Here you will find calculated values of the volume per atom, maximum atomic spin moment and formation energy for 9 crystals of space group I-4. The calculations were done with PBE in VASP. Unlike the other columns, the mean atomic mass was not calculated but taken from the formula of each crystal.

```
crystal       volume per atom (Å³)  max. spin moment of an atom (μB)  mean atomic mass (u)  formation energy (eV/atom)
Mn3Ge3Sn2As6                  21.2                              3.09                 76.40                        0.07
MnCr2As                       12.9                              2.24                 58.46                        0.00
FeCoPdB                       10.8                              2.65                 58.00                       -0.05
Co2NiAs                       12.0                              1.52                 62.87                       -0.07
Fe2PdAs                       13.8                              2.62                 73.26                       -0.08
NiMo2B                        11.9                              0.00                 65.35                       -0.21
Cr2CoB                         9.7                              0.00                 43.43                       -0.23
Cr2NiP                        11.3                              0.00                 48.41                       -0.38
Nb2MnP                        14.8                              1.47                 67.93                       -0.56
```

- If the table is split into the 4 crystals that contain arsenic and the rest, the mean maximum atomic spin moment is 2.37 μB for the first group and 0.82 μB for the second.
- There is a tendency, with some exceptions, for the maximum atomic spin moment to be larger in crystals where the formation energy is higher.
- Not every pair follows the trend. NiMo2B, whose formation energy is higher than that of Nb2MnP (-0.21 eV/atom versus -0.56 eV/atom), has a maximum atomic spin moment of 0.00 μB, which is smaller than the 1.47 μB found for Nb2MnP.

Because PBE usually overestimates volumes slightly, the densities it gives are slightly lower than measured.